Below, the maximum gap near the Fermi level and maximum atomic spin moment are listed for 12 point defects in crystals that contain zirconium. These values were obtained from calculations with r2SCAN in GPAW.

| crystal | crystal structure | defect | max. gap near the Fermi level (eV) | max. spin moment of an atom (μB) |
|---|---|---|---|---|
| ZrSi4GeN8 | I-4 | N vacancy (next to 2 Si), cell of 27 atoms | 0.783 | 0.1 |
| ZrSiC2 | P3m1 | V-doped, cell of 32 atoms | 1.194 | 0.1 |
| ZrHfTiGeO8 | I-4 | Cu interstitial, cell of 25 atoms | 1.364 | 0.7 |
| ZrTiPb2O6 | Pmm2 | 8.33% F | 2.359 | 0.7 |
| Zr2HfTiO8 | I-4 | Sb-doped, cell of 48 atoms | 2.636 | 0.2 |
| Mg2Zr3O8 | P6_3mc | Mg-on-Zr antisite, cell of 26 atoms | 2.957 | 0.5 |
| ZrHf2TiO8 | I-4 | Nb-doped, cell of 24 atoms | 3.088 | 0.7 |
| ZrO2 | P4_2/nmc | Nb-doped, cell of 24 atoms | 3.353 | 0.7 |
| ZrHfO4 | Pc | La-doped, cell of 24 atoms | 3.808 | 0.4 |
| ZrHf3O8 | P-4m2 | 16.7% Ta | 3.845 | 0.7 |
| ZrHf2GeO8 | I-42m | F interstitial, cell of 25 atoms | 4.329 | 0.2 |
| ZrGeO4 | I4_1/a | Sc-doped, cell of 24 atoms | 4.444 | 0.1 |

When the crystals are compared by maximum atomic spin moment and by maximum gap near the Fermi level, no clear connection between the two is found. Of all crystals listed, Sc-doped ZrGeO4 has the largest maximum gap near the Fermi level, at 4.444 eV, and the N vacancy in ZrSi4GeN8 the smallest, at 0.783 eV.